### Calculated change in volume per atom and distance to the site's neighbours of silicon-doped crystals

For 13 silicon-doped crystals, UPET 0.3.1 calculations at the PET-OMat-S+D3(BJ) level give the change in volume per atom and distance to the site's neighbours shown below.

\begin{tabular}{lrrrr}
\hline
crystal & crystal structure & defect & change in volume (\%) & mean distance to neighbours (Å) \\
\hline
Sb2Te3 & R-3m & Si-doped, cell of 35 atoms & -1.6 & 2.87 \\
Sb2S3 & Pnma & Si-doped, cell of 40 atoms & -1.1 & 2.64 \\
AlGaAg2Te4 & I-4 & Si-doped, cell of 32 atoms & -0.2 & 2.57 \\
InAs & zinc blende & Si-doped, cell of 32 atoms & -0.3 & 2.56 \\
Al2SbAs & R3m & Si-doped, +1.5\% biaxial strain in the (0001) plane, cell of 28 atoms & -0.3 & 2.54 \\
GaIn3Se4 & P3m1 & Si-doped, cell of 32 atoms & 0.1 & 2.45 \\
BiBr3 & C2/m & Si-doped, cell of 32 atoms & -2.6 & 2.44 \\
Al4Se3S & P3m1 & Si-doped, cell of 32 atoms & -0.9 & 2.41 \\
GaAlAs2 & R3m & Si-doped, cell of 28 atoms & -0.4 & 2.40 \\
As2S3 & C2/m & Si-doped, cell of 30 atoms & -1.2 & 2.33 \\
NaAlO2 & R-3m & Si-doped, +1.2\% biaxial strain in the (0001) plane, cell of 28 atoms & 1.4 & 1.87 \\
ZnIn2GeO6 & R-3 & Si-doped, cell of 40 atoms & -1.7 & 1.82 \\
MgGa2GeN4 & I-4 & Si-doped, cell of 40 atoms & -1.3 & 1.78 \\
\hline
\end{tabular}

Change in volume per atom and distance to the site's neighbours are not clearly related in these data.